We calculated the effective electron mass and minimum direct gap of 8 crystals that contain zinc at the mBJ level with VASP 6.6.1. The values are listed in the table below. Prior to these calculations, the geometries were optimised with PBEsol. The mean atomic mass is fixed by the chemical formula and is therefore not a result of the calculations.

```json
[
  {"crystal": "Zn5TeSe3S (Imm2)", "mean atomic mass (u)": 72, "electron mass (mₑ)": 0.209, "minimum direct gap (eV)": 2.422},
  {"crystal": "Mg6ZnSe7 (R-3m)", "mean atomic mass (u)": 55, "electron mass (mₑ)": 0.385, "minimum direct gap (eV)": 2.481},
  {"crystal": "ZnS (wurtzite)", "mean atomic mass (u)": 49, "electron mass (mₑ)": 0.270, "minimum direct gap (eV)": 3.894},
  {"crystal": "Mg4Zn4Se3S5 (R3m)", "mean atomic mass (u)": 47, "electron mass (mₑ)": 0.298, "minimum direct gap (eV)": 3.347},
  {"crystal": "MgZn2CdO4 (Pm)", "mean atomic mass (u)": 41, "electron mass (mₑ)": 0.362, "minimum direct gap (eV)": 2.528},
  {"crystal": "Mg2ZnCdO4 (R-3m)", "mean atomic mass (u)": 36, "electron mass (mₑ)": 0.417, "minimum direct gap (eV)": 3.424},
  {"crystal": "ScZnAlO4 (R3m)", "mean atomic mass (u)": 29, "electron mass (mₑ)": 0.813, "minimum direct gap (eV)": 4.131},
  {"crystal": "ZnSi2GeO7 (C2)", "mean atomic mass (u)": 28, "electron mass (mₑ)": 0.456, "minimum direct gap (eV)": 5.432}
]
```

Crystals with a higher mean atomic mass generally have a smaller effective electron mass, although the trend is not without exceptions. Mg6ZnSe7 and Mg4Zn4Se3S5 provide a counterexample. The mean atomic mass of Mg6ZnSe7 is higher (55 u against 47 u), but the effective electron mass of Mg6ZnSe7 is larger (0.385 mₑ against 0.298 mₑ). The mean effective electron mass is 0.259 mₑ for the 3 crystals that contain sulfur and 0.487 mₑ for those that do not. The effective electron mass ranges from 0.209 mₑ for Zn5TeSe3S to 0.813 mₑ for ScZnAlO4.